# Volume per atom and Fermi velocity of crystals of space group F-43m that contain silver

The table lists volume per atom and Fermi velocity for 15 crystals of space group F-43m that contain silver. All values were calculated with r2SCAN in the unnamed code.

| crystal | volume per atom (Å³) | mean Fermi velocity (×10⁵ m/s) |
|---|---|---|
| NiCu2Ag | 12.7 | 6.18 |
| AlNiAgPt | 14.2 | 6.03 |
| AlAgRhRu | 14.4 | 3.10 |
| InNi2Ag | 14.5 | 5.76 |
| TiAgRhRu | 14.9 | 2.38 |
| InCu2Ag | 15.4 | 13.38 |
| NiAgAu2 | 15.8 | 5.92 |
| InCuAgPd | 16.0 | 11.68 |
| InFeAgPd | 16.4 | 5.24 |
| InAgPdRe | 17.0 | 6.70 |
| MnInAgPd | 17.0 | 9.31 |
| InAgAu2 | 18.4 | 13.71 |
| MgTiTlAg | 19.2 | 3.03 |
| MgHfTlAg | 20.4 | 5.64 |
| MgZrTlAg | 20.7 | 4.68 |

In this table the Fermi velocity and the volume per atom show no clear relation. Of the crystals listed, 7 contain indium. Their mean Fermi velocity is 9.40 ×10⁵ m/s, against 4.62 ×10⁵ m/s for the others.